**Computed longitudinal speed of sound, volume per atom, bulk modulus and shear modulus for crystals that contain cobalt**

Here are 10 crystals that contain cobalt. We calculated their longitudinal speed of sound, volume per atom, bulk modulus and shear modulus with SevenNet-l3i5, using SevenNet 0.13.0.

| crystal | longitudinal speed of sound (km/s) | volume per atom (Å³) | bulk modulus (GPa) | shear modulus (GPa) |
|---|---|---|---|---|
| CoAgAs2 (P-3m1) | 3.98 | 17.307 | 99 | 16 |
| Co2IrSi6 (P-3m1) | 5.42 | 13.633 | 165 | 19 |
| AlGaCo (half-Heusler) | 5.00 | 15.182 | 106 | 27 |
| FeCoSn2 (P6/mmm) | 4.45 | 17.591 | 113 | 39 |
| CoRu3Mo2 (Cm) | 5.69 | 14.142 | 276 | 56 |
| ZrHfCo2Ni2Si4 (C2/m) | 5.98 | 13.606 | 191 | 58 |
| CoNiPt (P3m1) | 4.40 | 13.041 | 172 | 64 |
| TiTa2Co9 (P-3m1) | 5.31 | 11.994 | 210 | 71 |
| Al2CoIr (P4/mmm) | 5.71 | 12.524 | 216 | 85 |
| MnCoNi2B4 (Pm) | 7.56 | 8.128 | 279 | 91 |

The volume per atom runs from 8.128 Å³ for MnCoNi2B4 up to 17.591 Å³ for FeCoSn2. Put the volume per atom next to the shear modulus. Mostly, when one goes up, the other goes down. Here's an exception. The volume per atom of FeCoSn2, 17.591 Å³, is larger than the 13.633 Å³ of Co2IrSi6. Even so, the shear modulus of FeCoSn2 is higher: 39 GPa, where Co2IrSi6 has 19 GPa. Co2IrSi6 and ZrHfCo2Ni2Si4 have nearly equal volumes per atom, 13.633 Å³ and 13.606 Å³. Their shear moduli differ clearly, 19 GPa and 58 GPa. Now group them. Crystals that contain nickel: 3 of them, mean volume per atom 11.592 Å³. All the others: mean volume per atom 14.625 Å³.